The table lists the mean nearest-neighbour distance, density and minimum direct gap of 6 crystals that contain silver, as calculated with r2SCAN+D3(BJ) in the unnamed plane-wave code.

| crystal | mean nearest-neighbour distance (Å) | density (g/cm³) | minimum direct gap (eV) |
|---|---|---|---|
| TaAgO3 (Fd-3m) | 2.10 | 8.0 | 2.0 |
| ZnAg2SiS4 (Pmn2_1) | 2.24 | 4.5 | 1.9 |
| AlAgTe2 (I-42d) | 2.66 | 5.4 | 1.8 |
| AgHgAsS3 (Cc) | 2.34 | 6.0 | 1.5 |
| LiIn2AgTe4 (I-4) | 2.75 | 5.4 | 1.3 |
| InAgS2 (I-42d) | 2.49 | 4.9 | 0.8 |

Where the minimum direct gap is larger, the mean nearest-neighbour distance is usually smaller. An exception is seen for AlAgTe2 and AgHgAsS3: AlAgTe2 has the larger minimum direct gap of the two (1.8 eV against 1.5 eV), yet its mean nearest-neighbour distance is larger (2.66 Å against 2.34 Å).